## Iodine-doped crystals compared by maximum gap near the Fermi level and distance to the site's neighbours

For each of 7 iodine-doped crystals the table gives maximum gap near the Fermi level and distance to the site's neighbours from r2SCAN+D3(BJ)-ATM calculations run in the unnamed code.

| crystal | crystal structure | defect | max. gap near the Fermi level (eV) | mean distance to neighbours (Å) |
|---|---|---|---|---|
| LaClO | P4/nmm | I-doped, cell of 48 atoms | 4.4 | 3.5773 |
| InSe | P6_3/mmc | I-doped, cell of 32 atoms | 0.8 | 2.9886 |
| GaCuSeS | Cc | I-doped, +0.75% biaxial strain in the (001) plane, cell of 32 atoms | 0.7 | 2.7364 |
| WMo3SeS7 | P3m1 | I-doped, cell of 48 atoms | 0.7 | 2.8040 |
| ZrSeS | P3m1 | I-doped, cell of 27 atoms | 1.0 | 2.9956 |
| MoS2 | R3m | I-doped, cell of 48 atoms | 0.8 | 2.7856 |
| Ga2CuAgTe2Se2 | C2 | I-doped, cell of 40 atoms | 0.5 | 2.8306 |

No crystal in the table exceeds I-doped LaClO in distance to the site's neighbours (3.5773 Å), and none falls below I-doped GaCuSeS (2.7364 Å). In this table, a larger maximum gap near the Fermi level usually comes with a larger distance to the site's neighbours. Not every pair fits. Although the maximum gap near the Fermi level of I-doped MoS2 is larger than that of I-doped Ga2CuAgTe2Se2 (0.8 eV, 0.5 eV), its distance to the site's neighbours, 2.7856 Å, is smaller than the 2.8306 Å of I-doped Ga2CuAgTe2Se2. Crystals that contain sulfur (4 in the table) average 2.8304 Å in distance to the site's neighbours, while the others average 3.1322 Å.